Results for phosphorus vacancies: outward shift of the neighbours and maximum shift of a host atom

All values below come from PBEsol calculations in VASP and give the outward shift of the neighbours and maximum shift of a host atom of 13 phosphorus vacancies.

| crystal | crystal structure | defect | mean outward shift of neighbours (Å) | max. shift of a host atom (Å) |
|---|---|---|---|---|
| Ga3In2Sb2P3 | R3m | P vacancy (next to 4 Ga), cell of 29 atoms | -0.52 | 2.1 |
| CuP2 | P2_1/c | P vacancy (5-fold site), cell of 23 atoms | -0.08 | 1.1 |
| AlInSbP | P-4m2 | P vacancy (next to 4 Al), cell of 31 atoms | -0.27 | 0.5 |
| Al3Ga3As4P2 | P3m1 | P vacancy (next to 1 Al and 3 Ga), cell of 35 atoms | -0.21 | 0.5 |
| Al2GaP3 | P3m1 | P vacancy (next to 4 Al), cell of 23 atoms | -0.18 | 0.4 |
| AlGa2In3P6 | P3m1 | P vacancy (site 2 of 6), cell of 35 atoms | -0.28 | 0.4 |
| GaAlP2 | R3m | P vacancy (next to 1 Al and 3 Ga), cell of 27 atoms | -0.21 | 0.3 |
| Al4GaAsP4 | Cm | P vacancy (site 1 of 4), cell of 29 atoms | -0.22 | 0.3 |
| GaP | zinc blende | P vacancy, cell of 31 atoms | -0.19 | 0.2 |
| LuNiP | half-Heusler | P vacancy, cell of 23 atoms | 0.13 | 0.1 |
| NbP | I4_1md | P vacancy, cell of 35 atoms | 0.01 | 0.0 |
| Ta2Nb4AsP5 | Cm | P vacancy (site 2 of 5), cell of 35 atoms | 0.01 | 0.0 |
| BaRu2P2 | I4/mmm | P vacancy, cell of 24 atoms | 0.01 | 0.0 |

The largest outward shift of the neighbours belongs to the P vacancy in LuNiP (0.13 Å), the smallest to the P vacancy in Ga3In2Sb2P3 (-0.52 Å). As a rule, where the outward shift of the neighbours is larger, the maximum shift of a host atom is smaller. Exceptions exist, among them the P vacancy in CuP2 and the P vacancy in Al4GaAsP4. The outward shift of the neighbours of the P vacancy in CuP2 is larger (-0.08 Å versus -0.22 Å), while its maximum shift of a host atom is larger (1.1 Å versus 0.3 Å). Of the crystals listed, 3 contain indium. Their mean outward shift of the neighbours is -0.36 Å, that of the others -0.09 Å.